## Computed Poisson's ratio and transverse speed of sound across crystals that contain sulfur

For 17 crystals that contain sulfur, the Poisson's ratio and transverse speed of sound were calculated with MACE-MPA-0+D3(BJ), using MACE 0.3.16, and the results are collected in the table.

\begin{tabular}{lrrr}
\hline
crystal & structure & Poisson's ratio & transverse speed of sound (km/s) \\
\hline
InAgTeS & P1 & 0.3906 & 1.37 \\
CuAgS & Cmcm & 0.3827 & 1.26 \\
Cd4TeSe2S & Cm & 0.3746 & 1.49 \\
Zn2Ag4Si2S5O3 & P1 & 0.3721 & 1.78 \\
Cd4Te2SeS & Cm & 0.3720 & 1.49 \\
Mg3Zn2CdS6 & P3m1 & 0.3645 & 2.45 \\
Zn3Cd3Se5S & P3m1 & 0.3624 & 1.79 \\
ZnHgS2 & R3m & 0.3585 & 1.83 \\
MgZn3CdS5 & R3m & 0.3551 & 2.39 \\
NaLiS2 & P-3m1 & 0.3474 & 2.32 \\
NaLiS2 & P-6m2 & 0.3447 & 2.33 \\
Li4Nb4SO7 & Cm & 0.2834 & 3.80 \\
Al2SeS2 & Imm2 & 0.2786 & 2.87 \\
AlGaP2S8 & C2 & 0.2629 & 2.62 \\
VCu3SeS3 & R3m & 0.2458 & 2.61 \\
NbCu3Te2S2 & Cmm2 & 0.2428 & 2.18 \\
NaLiY2S4 & P-1 & 0.2336 & 3.20 \\
\hline
\end{tabular}

Crystals with a higher Poisson's ratio tend to have a lower transverse speed of sound. Compare Mg3Zn2CdS6 with NbCu3Te2S2: although Mg3Zn2CdS6 has the higher Poisson's ratio, 0.3645 as opposed to 0.2428, its transverse speed of sound (2.45 km/s) is higher than that of NbCu3Te2S2 (2.18 km/s). The Poisson's ratio spans from 0.2336 for NaLiY2S4 to 0.3906 for InAgTeS.